We calculated the band gaps of 9 crystals that contain bismuth with HSE06@PBE. The calculations were run in GPAW 26.7.0. The results are in the table. The structures used here come from an earlier relaxation with PBEsol. We did not calculate the mean atomic mass. It comes directly from the formula of each crystal.

| crystal | band gap (eV) | mean atomic mass (u) |
|---|---|---|
| NaZr2BiO6 (Pmm2) | 4.64 | 51 |
| BiSbO4 (C2/c) | 4.09 | 66 |
| Al4Bi2O9 (Pbam) | 3.99 | 45 |
| Ca2BiSbO6 (C2/m) | 3.29 | 51 |
| NbPb2BiO6 (Pmm2) | 2.39 | 81 |
| LiTl2BiCl6 (P4/mmm) | 2.17 | 84 |
| Bi2SO2 (I4/mmm) | 1.52 | 96 |
| Bi3SbTe3S3 (Cm) | 1.09 | 123 |
| K3Bi (Fm-3m) | 0.79 | 82 |

The band gap is largest for NaZr2BiO6, at 4.64 eV. It is smallest for K3Bi, at 0.79 eV. There is a trend in the table. Crystals with a higher mean atomic mass tend to have a smaller band gap.

Bi2SO2 and K3Bi go against this trend. The mean atomic mass of Bi2SO2 is higher (96 u against 82 u). But its band gap is larger (1.52 eV against 0.79 eV). For mean atomic mass, NbPb2BiO6 and K3Bi are almost equal (81 u and 82 u). For band gap, they are clearly apart (2.39 eV and 0.79 eV). We split the table into two groups. The 6 crystals that contain oxygen have a mean band gap of 3.32 eV. The others average 1.35 eV.